Calculations with PBE in VASP gave the mean nearest-neighbour distance and minimum direct gap of 10 films that contain indium. These values are collected in the table.

```
crystal             crystal structure                    film  mean nearest-neighbour distance (Å)  minimum direct gap (eV)
GaInAsP(11-20)                   P3m1                   6.2 Å                               2.4380                    1.409
In3AsPN(010)                       Cm                   8.1 Å                               2.3005                    0.868
CuInS2(110)                     I-42d                   5.9 Å                               2.3050                    0.941
GaIn3Sb4(010)                      Cm                  11.6 Å                               2.7764                    0.487
AlGaIn2As4(010)                    Cm                   8.4 Å                               2.5214                    1.077
In5As3P2(11-20)                   R3m                   4.3 Å                               2.5637                    1.650
In3P2N(110)                         –  13 Å, N at the surface                               2.3804                    0.160
Al2GaIn2Sb5(11-20)                R3m                   9.0 Å                               2.7361                    0.967
GaInN2(010)                        Cm                   6.8 Å                               1.9656                    0.893
In3AsP2(010)                     Imm2                   6.4 Å                               2.5832                    0.923
```

The table shows no clear relation between the minimum direct gap and the mean nearest-neighbour distance. For In5As3P2(11-20), the minimum direct gap is 1.650 eV. No other crystal here reaches that. At the other end stands In3P2N(110), with 0.160 eV.